Point defects in crystals that contain nickel: density of states near the Fermi level and defect formation energy

Here are 16 point defects in crystals that contain nickel with their density of states near the Fermi level and defect formation energy, all calculated with PBE in VASP.

| crystal | crystal structure | defect | DOS within 0.4 eV of the Fermi level (states/eV per atom) | defect formation energy (eV) |
|---|---|---|---|---|
| Ni | fcc | Ni interstitial, cell of 28 atoms | 1.514 | 5.43 |
| NiSi | Pnma | Si-on-Ni antisite, cell of 32 atoms | 0.349 | 3.73 |
| ZrNiRuSi2 | I-4m2 | Si vacancy, cell of 24 atoms | 0.610 | 2.92 |
| MnNiP | P-62m | P-on-Mn antisite, cell of 27 atoms | 0.658 | 2.53 |
| NiMoP2 | P6_3/mmc | P vacancy, cell of 31 atoms | 0.406 | 2.11 |
| NiPtSi2 | Pmn2_1 | Pt vacancy, cell of 31 atoms | 0.293 | 2.06 |
| Fe2CoNi5 | Pmmm | Ni vacancy (site 4 of 4), cell of 31 atoms | 0.847 | 1.90 |
| GaNi | CsCl type | Ga vacancy, cell of 31 atoms | 0.509 | 1.17 |
| AlNi | R-3m | Al vacancy, cell of 31 atoms | 0.559 | 1.06 |
| NiAs | NiAs type | Ni-on-As antisite, cell of 32 atoms | 0.670 | 0.62 |
| NiCu5Sn2 | Pmm2 | Cu vacancy (site 2 of 3), cell of 31 atoms | 0.388 | 0.46 |
| Al2NiCu | P4/mmm | Ni-on-Al antisite, cell of 32 atoms | 0.324 | 0.34 |
| NiPdSi2 | P2_1/m | Ni interstitial, cell of 33 atoms | 0.320 | 0.11 |
| Ni2PdPtSi4 | Pm | Ni-on-Pd antisite, cell of 32 atoms | 0.310 | -0.02 |
| CoNiPt | P3m1 | Co-on-Ni antisite, cell of 27 atoms | 1.189 | -0.04 |
| NiS | NiAs type | Ni vacancy, cell of 35 atoms | 0.750 | -0.48 |

Sorting by density of states near the Fermi level does not bring the defect formation energy into any clear order in this set. The defect formation energy is highest for the Ni interstitial in Ni, at 5.43 eV, and lowest for the Ni vacancy in NiS, at -0.48 eV. The defect energies are for neutral defects, with atoms exchanged with the pure elements.